Shown below are 18 crystals of three elements with their effective electron mass and minimum direct gap. All values were calculated with PBE using GPAW. The crystal structures had been relaxed with PBE+D3(BJ) before these calculations.

```
crystal          electron mass (mₑ)  minimum direct gap (eV)
BiSeCl (Pnma)                 0.332                      1.7
GaInS2 (P-3m1)                0.167                      1.0
PtSnS4 (P3m1)                 0.547                      1.4
Sn3Se4S2 (C2/m)               0.300                      0.8
Al4Se3S (P3m1)                0.479                      2.2
Sn3Se4S2 (R3)                 0.295                      0.9
Al2PN (P-6m2)                 0.129                      0.6
LiBiO2 (P4mm)                 0.590                      1.6
CdPtBr6 (R-3m)                0.267                      1.0
GaInSe2 (R3m)                 0.075                      0.3
WMo3S8 (P-6m2)                0.592                      1.6
PtSnS4 (P-3m1)                0.409                      1.3
Sn3SeS5 (R3)                  0.369                      1.3
ScInO3 (P3m1)                 0.292                      1.2
HfPtS4 (P2/m)                 0.439                      0.9
WMoSe4 (P-3m1)                0.524                      1.3
ScTaCl8 (P2)                  2.749                      2.1
ZrPtS4 (P3m1)                 0.590                      1.2
```

As a rule, the crystals with the larger effective electron mass are also those whose minimum direct gap is larger. One counterexample is ZrPtS4, whose effective electron mass of 0.590 mₑ is larger than that of BiSeCl (0.332 mₑ), although its minimum direct gap, 1.2 eV, is smaller than the 1.7 eV of BiSeCl. Of the crystals in the table, ScTaCl8 has the largest effective electron mass at 2.749 mₑ, and GaInSe2 has the smallest, at 0.075 mₑ.